### Survey of mean nearest-neighbour distance, bulk modulus, shear modulus and transverse speed of sound across crystals of four elements

We consider 11 crystals of four elements. Their mean nearest-neighbour distance, bulk modulus, shear modulus and transverse speed of sound were computed in SevenNet 0.13.0 at the SevenNet-0 level and are listed below.

| crystal | mean nearest-neighbour distance (Å) | bulk modulus (GPa) | shear modulus (GPa) | transverse speed of sound (km/s) |
|---|---|---|---|---|
| HgSnTeSe (Ima2) | 2.8462 | 19.27 | 5.2 | 0.85 |
| CuPb3Te2Se2 (Pm) | 2.7809 | 36.18 | 13.8 | 1.37 |
| Ga3InSb2P2 (Cm) | 2.4897 | 48.35 | 18.4 | 1.93 |
| AlTlAsP (P3m1) | 2.5087 | 58.71 | 19.2 | 1.90 |
| BaAuSi2Ge (I4mm) | 2.7348 | 60.62 | 12.8 | 1.35 |
| Zr3Hf2NbZn6 (Cmm2) | 2.7611 | 72.21 | 12.6 | 1.23 |
| Ba2TaSnO6 (Fm-3m) | 2.2379 | 107.57 | 55.0 | 2.76 |
| MgCdW2O8 (P2) | 1.9333 | 121.99 | 45.0 | 2.53 |
| KSrNb2O6 (P4/mmm) | 2.1988 | 169.55 | 83.5 | 4.07 |
| TiCo2MoSi2 (Pmn2_1) | 2.3790 | 214.89 | 53.3 | 2.79 |
| PtIrWMo (Pmm2) | 2.7568 | 305.95 | 70.5 | 1.98 |

The bulk modulus spans a range from 19.27 GPa for HgSnTeSe to 305.95 GPa for PtIrWMo. Crystals with a higher bulk modulus tend to have a higher shear modulus as well. The rule is not strict. Compare Zr3Hf2NbZn6 and Ga3InSb2P2. The bulk modulus of Zr3Hf2NbZn6 is higher, at 72.21 GPa against 48.35 GPa. Yet its shear modulus is lower: 12.6 GPa against 18.4 GPa.